**Films that contain oxygen and their minimum direct gap and electron affinity**

We calculated the minimum direct gap and electron affinity of 10 films that contain oxygen with PBE+D4, using VASP. The results are given in the table. All structures were first relaxed with PBE.

| crystal | crystal structure | film | minimum direct gap (eV) | electron affinity (eV) |
|---|---|---|---|---|
| ZnO(10-10) | wurtzite | 14.2 Å | 0.8 | 4.986 |
| Al2CuAgO4(11-20) | P-6m2 | 4.4 Å | 1.0 | 3.649 |
| InHO2(100) | Pmn2_1 | 13.3 Å | 1.6 | 4.909 |
| Ga2O3(100) | C2/m | 18.2 Å | 2.0 | 5.047 |
| Si5Se2O8(001) | – | 9 Å, Se at the surface | 2.4 | 4.056 |
| SiO2(001) | – | 9 Å, O at the surface | 3.5 | 4.619 |
| LaBO3(010) | P2_1/m | 7.7 Å | 3.6 | 2.589 |
| La2O3(0001) | P-3m1 | 6.2 Å | 3.9 | 1.777 |
| Al2O3(100) | C2/m | 5.8 Å | 4.3 | 2.749 |
| MgSiO3(100) | C2/m | 6.3 Å | 4.9 | 2.909 |

There is a tendency for the minimum direct gap to decrease as the electron affinity increases. Ga2O3(100) and Al2CuAgO4(11-20) go against this tendency. The electron affinity of Ga2O3(100) is larger (5.047 eV against 3.649 eV), yet its minimum direct gap is larger (2.0 eV against 1.0 eV). MgSiO3(100) and LaBO3(010) are also an exception. MgSiO3(100) has the larger electron affinity (2.909 eV against 2.589 eV), yet its minimum direct gap is larger (4.9 eV against 3.6 eV). The electron affinity is largest for Ga2O3(100) and smallest for La2O3(0001).